We look at 18 crystals of space group R3m. The table gives their volume per atom and density. The values were calculated in VASP 6.6.1 with PBEsol. The mean atomic mass is not a calculated result. It follows from the formula.

| crystal | volume per atom (Å³) | mean atomic mass (u) | density (g/cm³) |
|---|---|---|---|
| AlBN2 | 8.20 | 16.5 | 3.33 |
| LiScNCl | 13.80 | 25.3 | 3.05 |
| MgSc3ZnAlO8 | 11.26 | 27.1 | 4.00 |
| K2TaNbO6 | 12.74 | 44.8 | 5.84 |
| K2Mg3Ga3 | 22.91 | 45.0 | 3.26 |
| Al2Ga2AsP3 | 20.89 | 45.2 | 3.59 |
| NbCrSiC | 12.19 | 46.2 | 6.30 |
| YSc3In3N7 | 12.22 | 47.6 | 6.47 |
| GaAgSO | 14.11 | 56.4 | 6.64 |
| Cu3AsSe3S | 18.93 | 66.8 | 5.86 |
| Ge7Sn | 24.26 | 78.4 | 5.37 |
| MnHgS2 | 23.14 | 79.9 | 5.74 |
| VAuGeC | 16.46 | 83.1 | 8.39 |
| In8SbAs2P5 | 27.19 | 84.1 | 5.13 |
| HgSnAsN | 21.30 | 102.1 | 7.96 |
| Mn2Pt2SnSb | 19.10 | 123.4 | 10.73 |
| HgPb3Se4 | 35.18 | 142.3 | 6.71 |
| AgAu3Pb4 | 23.49 | 190.9 | 13.50 |

The density ranges from 3.05 g/cm³ for LiScNCl to 13.50 g/cm³ for AgAu3Pb4. Sort the crystals by mean atomic mass. The density then mostly grows as well. So a higher mean atomic mass tends to mean a higher density. In8SbAs2P5 has a higher mean atomic mass than YSc3In3N7 (84.1 u against 47.6 u). Yet its density is lower: 5.13 g/cm³ against 6.47 g/cm³. The volume per atom of In8SbAs2P5 is 27.19 Å³, and that of YSc3In3N7 is 12.22 Å³. Density is mean atomic mass over volume per atom. The larger volume more than makes up for the heavier atoms, so In8SbAs2P5 is the less dense of the two. Another exception is Ge7Sn compared with NbCrSiC. Its mean atomic mass is higher: 78.4 u, while NbCrSiC has 46.2 u. Still, its density of 5.37 g/cm³ is lower than the 6.30 g/cm³ of NbCrSiC. Why is Ge7Sn less dense than NbCrSiC, although its atoms are heavier? Its atoms take up more room: 24.26 Å³ per atom against 12.19 Å³. Density is the mean atomic mass divided by the volume per atom, so this explains the result. On average, the density is 3.64 g/cm³ for the crystals that contain aluminium, of which there are 3. It is 6.73 g/cm³ for the rest.